# Outward shift of the neighbours and defect formation energy of point defects in crystals that contain sulfur

For this part of the report, 15 point defects in crystals that contain sulfur were calculated with PBE+D3(BJ) in VASP, and their outward shift of the neighbours and defect formation energy are given in the table.

| crystal | crystal structure | defect | mean outward shift of neighbours (Å) | defect formation energy (eV) |
|---|---|---|---|---|
| Mo4Se7S | P3m1 | Mo vacancy (site 3 of 4), cell of 35 atoms | −0.04 | 5.375 |
| SiSnS4 | P-4m2 | Si vacancy, cell of 23 atoms | −0.34 | 5.199 |
| ZrHf2TiS8 | P2/m | S vacancy (next to 2 Hf and 1 Zr), cell of 23 atoms | 0.05 | 3.939 |
| CeZrS2O2 | R3m | S vacancy (next to 3 Ce), cell of 23 atoms | 0.04 | 2.247 |
| HfTiSe2S2 | Pm | S vacancy (next to 2 Hf and 1 Ti), cell of 23 atoms | 0.32 | 3.236 |
| Mo2TeS3 | P3m1 | S-on-Mo antisite (next to 3 S and 3 Te), cell of 24 atoms | 0.08 | 4.065 |
| InSb3S6 | R3m | S vacancy (site 1 of 6), cell of 29 atoms | −0.16 | 1.504 |
| In4TeSe2S | P3m1 | In vacancy (site 2 of 4), cell of 31 atoms | 0.24 | 2.632 |
| HfSnSe2S2 | P3m1 | S vacancy (next to 3 Hf), cell of 23 atoms | 0.07 | 4.345 |
| W3MoS8 | P-6m2 | Mo vacancy, cell of 47 atoms | −0.01 | 6.938 |
| WMo3Se4S4 | P3m1 | Mo vacancy (next to 3 S and 3 Se), cell of 35 atoms | −0.01 | 5.727 |
| NbMo2Se3S3 | P3m1 | Mo-on-Nb antisite, cell of 36 atoms | −0.03 | 0.409 |
| Ta3NbS8 | C2/m | Ta vacancy (site 2 of 2), cell of 23 atoms | −0.05 | 5.109 |
| TiMoSe2S2 | P-6m2 | S-on-Mo antisite, cell of 24 atoms | 0.06 | 4.396 |
| ZrMoTeS3 | P3m1 | Mo-on-Zr antisite (site 2 of 2), cell of 36 atoms | −0.13 | 2.047 |

The Mo vacancy in W3MoS8 came out with the highest defect formation energy, 6.938 eV, and the Mo-on-Nb antisite in NbMo2Se3S3 with the lowest defect formation energy, 0.409 eV. Sorting the crystals by outward shift of the neighbours did not bring them into any recognisable order of defect formation energy.